For 14 crystals with the zinc-blende structure, Poisson's ratio and isotopically pure lattice thermal conductivity at 300 K were calculated with r2SCAN using VASP 6.6.1. The results are listed below.

```
crystal  Poisson's ratio  lattice thermal conductivity at 300 K, single isotopes (W/(m K))
SiGe               0.205                                                             205.6
CdS                0.373                                                              17.2
HgTe               0.345                                                               1.3
MgTe               0.338                                                              20.0
GaN                0.260                                                             304.4
BeSe               0.215                                                             247.5
MgO                0.341                                                             141.1
InSb               0.279                                                              16.3
MgSe               0.341                                                              30.4
GaAs               0.238                                                              44.7
BAs                0.136                                                            1669.1
InAs               0.285                                                              27.2
InP                0.280                                                              78.9
GaSb               0.231                                                              40.5
```

Crystals with a higher isotopically pure lattice thermal conductivity at 300 K mostly have a lower Poisson's ratio. The tendency does not hold for MgO and InSb. With isotopically pure lattice thermal conductivity at 300 K values of 141.1 W/(m K) and 16.3 W/(m K), the Poisson's ratio of MgO is higher: 0.341 against 0.279. The 3 entries that contain magnesium have an average Poisson's ratio of 0.340, compared with 0.259 for all other entries. Values of Poisson's ratio range from 0.136 for BAs to 0.373 for CdS.